For 11 point defects in crystals that contain lead, the outward shift of the neighbours and defect formation energy were determined by calculation. The method was MACE-MPA-0 and the code was MACE 0.3.16.

```
crystal,crystal structure,defect,mean outward shift of neighbours (Å),defect formation energy (eV)
TiSnPb2O6,I4mm,"O vacancy (site 2 of 3), cell of 29 atoms",0.23,3.16
PbSe,rock salt,"Se vacancy, cell of 31 atoms",0.06,2.00
Li8PbO6,R-3,"O vacancy, cell of 29 atoms",0.22,3.47
SnPb3Se4,Pmn2_1,"Se vacancy (site 3 of 3), cell of 31 atoms",0.04,2.04
ZrTi2Pb3O9,Cmm2,"O vacancy (next to 1 Ti), cell of 29 atoms",0.04,5.29
Pd3Pb2As,R-3m,"Pd-on-Pb antisite, cell of 24 atoms",-0.08,0.12
CdPbTe2,R-3m,"Pb vacancy, cell of 27 atoms",0.09,1.45
CaSn2Pb,P2/m,"Sn vacancy (site 1 of 4), cell of 23 atoms",-0.02,0.67
CaRuPb2O6,R-3,"Pb vacancy, cell of 29 atoms",0.18,2.92
Si2Pb3C,I-4m2,"Pb vacancy (next to 4 Si), cell of 29 atoms",-1.16,0.48
CdPb2SeS2,P-3m1,"S vacancy, cell of 23 atoms",0.03,1.60
```

On the whole, the data show a positive tendency, with a higher defect formation energy mostly found alongside a larger outward shift of the neighbours. One exception is the Pb vacancy in CaRuPb2O6 relative to the O vacancy in ZrTi2Pb3O9. The outward shift of the neighbours is 0.18 Å for the Pb vacancy in CaRuPb2O6 and 0.04 Å for the O vacancy in ZrTi2Pb3O9, but the defect formation energy of the Pb vacancy in CaRuPb2O6, 2.92 eV, is lower than the 5.29 eV of the O vacancy in ZrTi2Pb3O9. Of the crystals considered, the O vacancy in TiSnPb2O6 has the largest outward shift of the neighbours, at 0.23 Å, whereas the Pb vacancy in Si2Pb3C has the smallest, at −1.16 Å. The defects are neutral throughout, and the reported energies assume exchange of atoms with the pure elements.